**Crystals of space group P3m1: mean nearest-neighbour distance, band gap and density**

Calculations with optB88-vdW, performed in SIESTA, provide the mean nearest-neighbour distance, band gap and density of the 9 crystals of space group P3m1 gathered in the following table.

```
crystal    mean nearest-neighbour distance (Å)  band gap (eV)  density (g/cm³)
CoCuAg                                    2.57           0.00            9.304
CdHgS2                                    2.59           0.26            5.842
Si3PbC4                                   1.94           0.49            5.583
InB5SbN5                                  1.66           0.00            5.303
AlGaInSb3                                 2.74           0.00            4.895
Si3SnC4                                   1.93           1.15            4.287
GaInP2                                    2.45           0.35            4.251
Si3GeC4                                   1.92           2.06            3.823
Al2GaAsP2                                 2.42           1.36            3.253
```

A higher density generally goes along with a smaller band gap in this set. Not every pair follows this pattern. Although CdHgS2 has a higher density than InB5SbN5, 5.842 g/cm³ versus 5.303 g/cm³, its band gap of 0.26 eV is larger than that of InB5SbN5, which is 0.00 eV. Likewise, Si3PbC4 has a higher density than AlGaInSb3 (5.583 g/cm³ and 4.895 g/cm³, respectively), but the band gap of Si3PbC4 is larger: 0.49 eV, compared with 0.00 eV for AlGaInSb3. A consistent decline in band gap appears down the group in the series Si3GeC4 2.06 eV, Si3SnC4 1.15 eV, Si3PbC4 0.49 eV.